The following table summarises calculated lattice parameter c and transverse speed of sound for 7 crystals of space group Cm that contain iridium, obtained with MACE-MPA-0 in MACE.

```
crystal	c (Å)	transverse speed of sound (km/s)
Co2Pt5IrSi8	5.42	2.74
Ir8Si7Ge	5.58	2.65
PtIr7SiGe7	5.64	2.27
Al5Ni2Cu2Ir	6.88	3.21
Al5Ni2CuPtIr	6.98	2.82
Al5Ni2Pt2Ir	7.04	2.64
Al5CoIr	7.96	2.62
```

Of the crystals listed, Al5Ni2Cu2Ir has the highest transverse speed of sound (3.21 km/s), while the lowest transverse speed of sound belongs to PtIr7SiGe7 (2.27 km/s). No clear relation between the transverse speed of sound and the lattice parameter c is apparent in this table. For the 3 crystals that contain nickel, the transverse speed of sound averages 2.89 km/s. The remaining entries average 2.57 km/s. For Ir8Si7Ge and Al5Ni2Pt2Ir, the transverse speed of sound takes almost the same value (2.65 km/s and 2.64 km/s), whereas the lattice parameter c clearly does not (5.58 Å and 7.04 Å).